### Calculated density, mean nearest-neighbour distance and band gap of crystals that contain carbon

The table below lists the density, mean nearest-neighbour distance and band gap of 7 crystals that contain carbon, all calculated with r2SCAN+D4 in the unnamed code.

```
crystal       structure  density (g/cm³)  mean nearest-neighbour distance (Å)  band gap (eV)
SiC         zinc blende             3.24                                 1.88            1.7
SiC              P6_3mc             3.24                                 1.88            2.4
CuCSN               R3m             3.03                                 1.47            2.3
H2C6S2I2O           P-1             3.06                                 1.42            0.0
H2C5S2BrN2       P2_1/c             2.15                                 1.35            1.4
CF4                C2/c             2.33                                 1.32           10.5
H4C8N               P-1             1.43                                 1.17            1.5
```

In this set, no crystal exceeds CF4 in band gap (10.5 eV), and none falls below H2C6S2I2O (0.0 eV). Knowing the band gap of a crystal here tells us little about its density, since the two do not appear to be related in any clear way. A useful split is between the 3 crystals that contain hydrogen and the others. The mean band gap is 1.0 eV for the former and 4.2 eV for the latter.